**Crystals with the zinc-blende structure compared by Fermi velocity and mean nearest-neighbour distance**

We calculated the Fermi velocity and mean nearest-neighbour distance for 7 crystals with the zinc-blende structure, using optB88-vdW in CP2K 2026.2, and collected the results in the table that follows.

| crystal | mean Fermi velocity (×10⁵ m/s) | mean nearest-neighbour distance (Å) |
|---|---|---|
| PdGe | 8.7 | 2.4547 |
| HfN | 7.4 | 2.1182 |
| ZrN | 6.5 | 2.1574 |
| TiN | 4.9 | 1.9904 |
| TaN | 4.0 | 2.0535 |
| TaGe | 3.8 | 2.5371 |
| NbN | 3.6 | 2.0710 |

Of all the crystals here, the mean nearest-neighbour distance is largest for TaGe (2.5371 Å) and smallest for TiN (1.9904 Å). As far as this table goes, the Fermi velocity and the mean nearest-neighbour distance have no clear connection. Take TiN 1.9904 Å, ZrN 2.1574 Å, HfN 2.1182 Å: only one element changes, down its group, but the mean nearest-neighbour distance neither climbs nor drops all the way through.